The following data cover 9 point defects in crystals that contain tin. Their distance to the site's neighbours, change in volume per atom and substitution energy were calculated with PBE+D3(BJ), using the unnamed code.

| crystal | crystal structure | defect | mean distance to neighbours (Å) | change in volume (%) | substitution energy (eV) |
|---|---|---|---|---|---|
| CdSn2O3 | C2/m | Cl-doped, cell of 36 atoms | 2.854 | 3.74 | 1.842 |
| MgSnO2 | Pm | In-doped, cell of 24 atoms | 2.337 | 2.35 | 3.541 |
| SnSeS | P2/m | Te-doped, cell of 24 atoms | 2.883 | 1.69 | 0.547 |
| SnS2 | CdI2 type | Cl-doped, +1.6% biaxial strain in the (0001) plane, cell of 27 atoms | 2.779 | 1.15 | -0.275 |
| HfNbSnS6 | P3m1 | Zr-doped, cell of 36 atoms | 2.542 | 0.01 | 0.074 |
| Zr2Sn2Se5S3 | Cm | As-doped, cell of 24 atoms | 2.714 | -0.50 | 1.552 |
| VSnS4 | P2/m | Al-doped, cell of 24 atoms | 2.401 | -1.96 | -1.389 |
| TiSnSeS3 | P3m1 | N-doped, +1.6% biaxial strain in the (0001) plane, cell of 24 atoms | 2.167 | -2.91 | 2.797 |
| ZnSn3O4 | Pmm2 | F-doped, cell of 32 atoms | 2.204 | -3.25 | -0.197 |

The largest distance to the site's neighbours in the table belongs to Te-doped SnSeS, at 2.883 Å, and the smallest to N-doped TiSnSeS3, at 2.167 Å. The distances to the site's neighbours and changes in volume per atom broadly rise together: crystals with a larger distance to the site's neighbours mostly show a larger change in volume per atom. One departure from the tendency involves As-doped Zr2Sn2Se5S3 and In-doped MgSnO2. Although As-doped Zr2Sn2Se5S3 has the larger distance to the site's neighbours of the two, at 2.714 Å against 2.337 Å, its change in volume per atom of -0.50 % is smaller than the 2.35 % of In-doped MgSnO2.

Only neutral defects are included, and their energies are stated relative to the pure elements as the source and sink of atoms.